### Crystals that contain iron: formation energy, Young's modulus, Poisson's ratio and transverse speed of sound

The table below lists formation energy, Young's modulus, Poisson's ratio and transverse speed of sound for 8 crystals that contain iron, all calculated with MACE-MPA-0 in MACE 0.3.16.

| crystal | structure | formation energy (eV/atom) | Young's modulus (GPa) | Poisson's ratio | transverse speed of sound (km/s) |
|---|---|---|---|---|---|
| Fe2SbAsS2 | P-1 | −0.383 | 216 | 0.215 | 3.65 |
| Fe3Pt2 | Immm | −0.159 | 186 | 0.349 | 2.26 |
| Fe5Ni4Pt3 | Pm | −0.132 | 211 | 0.315 | 2.60 |
| Fe3CoNiPt | Amm2 | −0.083 | 186 | 0.325 | 2.56 |
| ScFe5 | P6/mmm | −0.059 | 197 | 0.236 | 3.47 |
| Fe3Co4Pt | Cmmm | −0.036 | 187 | 0.347 | 2.61 |
| Fe5Rh4Ir | P4/m | −0.023 | 156 | 0.371 | 2.30 |
| MnFe2 | I4/mmm | 0.078 | 164 | 0.218 | 2.83 |

The transverse speed of sound and the Poisson's ratio mostly move in opposite directions in this table. ScFe5 runs against this tendency: its transverse speed of sound of 3.47 km/s is higher than that of MnFe2 (2.83 km/s), yet its Poisson's ratio, 0.236, is higher than the 0.218 of MnFe2. The 4 crystals that contain platinum have a mean Poisson's ratio of 0.334. The others average 0.260.